**Data on crystals that contain titanium: mean nearest-neighbour distance and formation energy**

All mean nearest-neighbour distance and formation energy values for the 10 crystals that contain titanium below were calculated in SIESTA 5.4.2 at the optB88-vdW level.

```json
[
  {"crystal": "Ti2Br3Cl3 (Pm)", "mean nearest-neighbour distance (Å)": 2.4759, "formation energy (eV/atom)": -1.848},
  {"crystal": "Hf2TiNbSe8 (Cmm2)", "mean nearest-neighbour distance (Å)": 2.5604, "formation energy (eV/atom)": -1.065},
  {"crystal": "TiNiGePb (Pmn2_1)", "mean nearest-neighbour distance (Å)": 2.5974, "formation energy (eV/atom)": -0.178},
  {"crystal": "TiZnO3 (R3c)", "mean nearest-neighbour distance (Å)": 1.9043, "formation energy (eV/atom)": -2.749},
  {"crystal": "TiSnSe4 (Pmn2_1)", "mean nearest-neighbour distance (Å)": 2.6340, "formation energy (eV/atom)": -0.743},
  {"crystal": "ZrTiSe6 (Pm)", "mean nearest-neighbour distance (Å)": 2.5632, "formation energy (eV/atom)": -0.999},
  {"crystal": "ZrHfTi2O8 (P-1)", "mean nearest-neighbour distance (Å)": 1.9867, "formation energy (eV/atom)": -3.610},
  {"crystal": "HfTi4NbC6 (P3m1)", "mean nearest-neighbour distance (Å)": 2.2039, "formation energy (eV/atom)": -0.991},
  {"crystal": "Sr3Ti2SnO9 (P4/mmm)", "mean nearest-neighbour distance (Å)": 2.1374, "formation energy (eV/atom)": -3.221},
  {"crystal": "TiMo (R-3m)", "mean nearest-neighbour distance (Å)": 2.6834, "formation energy (eV/atom)": 0.135}
]
```

- The mean nearest-neighbour distance ranges from 1.9043 Å for TiZnO3 up to 2.6834 Å for TiMo.
- The mean nearest-neighbour distance and the formation energy tend to rise together: where the mean nearest-neighbour distance is larger, the formation energy is mostly higher too.
- This is not without exceptions. Hf2TiNbSe8, whose mean nearest-neighbour distance of 2.5604 Å is larger than that of HfTi4NbC6 (2.2039 Å), has a formation energy of -1.065 eV/atom, which is lower than the -0.991 eV/atom of HfTi4NbC6.